What follows is a table of 11 crystals of 5 elements with their shear modulus and longitudinal speed of sound, each value calculated with PET-OMat-S in UPET.

| crystal | shear modulus (GPa) | longitudinal speed of sound (km/s) |
|---|---|---|
| Zr4HfTi2WN8 (I4/mmm) | 132.1 | 7.1 |
| Al2Ga2SbAsP2 (P-4) | 39.8 | 5.4 |
| ZnGa2CdCu2S6 (P1) | 29.8 | 5.0 |
| Al3GaIn2Sb5As (Cm) | 25.1 | 4.1 |
| Al2GaIn4B3Sb10 (C2) | 27.1 | 4.0 |
| Zn2Cd2Te2SeS (Pm) | 18.6 | 3.6 |
| Mg3ZnCd4Te5Se3 (Pm) | 14.3 | 3.5 |
| Ag2HgSnSe2S2 (Amm2) | 14.6 | 3.3 |
| Ba4Y2ScGaSe10 (Cm) | 16.4 | 3.3 |
| CuAgHgGeSe4 (Ama2) | 12.5 | 3.3 |
| Ba4Zn2Bi2AsP (Cm) | 15.2 | 3.0 |

The shear modulus follows the longitudinal speed of sound fairly well, in the sense that crystals whose longitudinal speed of sound is higher mostly have a higher shear modulus too. Not every pair fits, though. Mg3ZnCd4Te5Se3 has a longitudinal speed of sound of 3.5 km/s and Ba4Y2ScGaSe10 one of 3.3 km/s, so Mg3ZnCd4Te5Se3 is the one with the higher longitudinal speed of sound, and still its shear modulus of 14.3 GPa is lower than the 16.4 GPa of Ba4Y2ScGaSe10. Of all the crystals in the table, Zr4HfTi2WN8 has the highest longitudinal speed of sound, at 7.1 km/s, while Ba4Zn2Bi2AsP has the lowest, at 3.0 km/s.